# A table of maximum gap near the Fermi level, change in volume per atom and distance to the site's neighbours for tantalum-doped crystals

The table below lists the maximum gap near the Fermi level, change in volume per atom and distance to the site's neighbours of 9 tantalum-doped crystals, all calculated with PBEsol in the unnamed plane-wave code.

```
crystal     crystal structure                      defect  max. gap near the Fermi level (eV)  change in volume (%)  mean distance to neighbours (Å)
Sr3V2O8                  R-3m  Ta-doped, cell of 26 atoms                                3.69                  3.11                            1.837
LaVO4                  P2_1/c  Ta-doped, cell of 24 atoms                                3.45                  1.86                            1.862
HfW2O8                  P-3m1  Ta-doped, cell of 33 atoms                                3.66                  0.97                            1.848
Mg3WN4                 Pmn2_1  Ta-doped, cell of 32 atoms                                3.44                  0.60                            1.939
NbN                    I4_1md  Ta-doped, cell of 36 atoms                                0.27                 -0.02                            2.208
Hf2AlPt2Sb              I-42d  Ta-doped, cell of 24 atoms                                1.06                 -0.61                            2.925
BaZrO3                 I4/mcm  Ta-doped, cell of 40 atoms                                3.01                 -0.69                            2.014
BaHfN2                 P4/nmm  Ta-doped, cell of 32 atoms                                0.80                 -0.80                            2.057
CaMo2PbO8                 I-4  Ta-doped, cell of 24 atoms                                2.00                 -3.50                            1.870
```

The distance to the site's neighbours and the maximum gap near the Fermi level mostly pull in opposite directions here: a larger distance to the site's neighbours usually comes with a smaller maximum gap near the Fermi level. Ta-doped Mg3WN4 goes against this: its distance to the site's neighbours is larger than that of Ta-doped CaMo2PbO8 (1.939 Å against 1.870 Å), yet its maximum gap near the Fermi level is larger (3.44 eV against 2.00 eV). Taking the 5 crystals that contain oxygen on their own, their maximum gap near the Fermi level averages 3.16 eV. For the remaining crystals the mean is 1.39 eV. Of all the crystals in the table, Ta-doped Sr3V2O8 has the largest maximum gap near the Fermi level at 3.69 eV, while Ta-doped NbN has the smallest maximum gap near the Fermi level at 0.27 eV.